For 15 crystals of space group Cmm2, the density, formation energy and mean nearest-neighbour distance were calculated with SevenNet-l3i5 using SevenNet and are given below.

```json
[
  {"crystal": "Li2VSeS", "density (g/cm³)": 3.0, "formation energy (eV/atom)": -0.862, "mean nearest-neighbour distance (Å)": 2.4458},
  {"crystal": "Si2GeSnO8", "density (g/cm³)": 5.5, "formation energy (eV/atom)": -2.029, "mean nearest-neighbour distance (Å)": 1.8277},
  {"crystal": "Sc3In5N8", "density (g/cm³)": 5.5, "formation energy (eV/atom)": -0.566, "mean nearest-neighbour distance (Å)": 2.1440},
  {"crystal": "SrZrAg2Te4", "density (g/cm³)": 5.6, "formation energy (eV/atom)": -0.735, "mean nearest-neighbour distance (Å)": 2.8391},
  {"crystal": "Ba2SrZr3O9", "density (g/cm³)": 5.7, "formation energy (eV/atom)": -3.218, "mean nearest-neighbour distance (Å)": 2.2595},
  {"crystal": "CaZrAg2Te4", "density (g/cm³)": 6.1, "formation energy (eV/atom)": -0.740, "mean nearest-neighbour distance (Å)": 2.9086},
  {"crystal": "Mg2Bi3SbO12", "density (g/cm³)": 7.0, "formation energy (eV/atom)": -1.366, "mean nearest-neighbour distance (Å)": 2.0703},
  {"crystal": "MnFe2NiB2", "density (g/cm³)": 7.5, "formation energy (eV/atom)": -0.324, "mean nearest-neighbour distance (Å)": 2.1325},
  {"crystal": "MnFe2CoB2", "density (g/cm³)": 7.7, "formation energy (eV/atom)": -0.347, "mean nearest-neighbour distance (Å)": 2.1274},
  {"crystal": "Zr2Hf2H7O", "density (g/cm³)": 8.0, "formation energy (eV/atom)": -0.749, "mean nearest-neighbour distance (Å)": 2.0847},
  {"crystal": "MnFe2PdB2", "density (g/cm³)": 8.1, "formation energy (eV/atom)": -0.235, "mean nearest-neighbour distance (Å)": 2.1762},
  {"crystal": "MnFe2Co8Ni", "density (g/cm³)": 8.5, "formation energy (eV/atom)": 0.090, "mean nearest-neighbour distance (Å)": 2.4497},
  {"crystal": "MnFe2PtB2", "density (g/cm³)": 10.7, "formation energy (eV/atom)": -0.265, "mean nearest-neighbour distance (Å)": 2.1696},
  {"crystal": "Nb2WMo3", "density (g/cm³)": 11.0, "formation energy (eV/atom)": -0.082, "mean nearest-neighbour distance (Å)": 2.7504},
  {"crystal": "TiTaWMo", "density (g/cm³)": 12.8, "formation energy (eV/atom)": -0.098, "mean nearest-neighbour distance (Å)": 2.6644}
]
```

Of the crystals listed, TiTaWMo has the highest density (12.8 g/cm³) and Li2VSeS the lowest (3.0 g/cm³). The density and the formation energy tend to rise together: a higher density usually comes with a higher formation energy. Mg2Bi3SbO12 does not follow this tendency: its density is higher than that of Sc3In5N8 (7.0 g/cm³ compared with 5.5 g/cm³), yet its formation energy is lower (-1.366 eV/atom compared with -0.566 eV/atom).